**The effective electron mass, band gap and effective hole mass of crystals of space group P3m1**

For 9 crystals of space group P3m1, we collect here the effective electron mass, band gap and effective hole mass as calculated with PBE+D3(BJ) using GPAW 26.7.0. The crystal structures had been relaxed beforehand with PBEsol. Unlike the other columns, the mean atomic mass comes from the formula alone rather than from the calculations.

| crystal | electron mass (mₑ) | band gap (eV) | hole mass (mₑ) | mean atomic mass (u) |
|---|---|---|---|---|
| Zn3Se2S | 0.127 | 1.447 | 0.277 | 64.4 |
| Mg6Cd2Se3S5 | 0.214 | 1.429 | 0.450 | 48.0 |
| MgZn6HgS8 | 0.194 | 1.157 | 0.538 | 54.6 |
| AlGa2As2P | 0.076 | 1.148 | 0.155 | 57.9 |
| MgZn2CdSe4 | 0.109 | 1.029 | 0.335 | 72.9 |
| Mg2HgTe3 | 0.079 | 0.714 | 0.179 | 105.3 |
| Si4PbC5 | 0.545 | 0.578 | 0.619 | 38.0 |
| LaAlGaSb3 | 0.055 | 0.350 | 0.179 | 100.1 |
| Al4GaInSb6 | 0.061 | 0.325 | 0.150 | 85.3 |

At one end of the range sits Si4PbC5, with an effective electron mass of 0.545 mₑ. At the other end is LaAlGaSb3, with 0.055 mₑ. The effective hole mass and the effective electron mass tend to rise together, with a larger effective hole mass generally accompanied by a larger effective electron mass.

Not every crystal follows this pattern. Compare LaAlGaSb3 and AlGa2As2P, whose effective hole mass values are 0.179 mₑ and 0.155 mₑ, respectively. Although the effective hole mass of LaAlGaSb3 is larger, its effective electron mass (0.055 mₑ) is smaller than that of AlGa2As2P (0.076 mₑ). On average, the effective electron mass comes to 0.064 mₑ for the 3 crystals that contain gallium and to 0.211 mₑ for the others.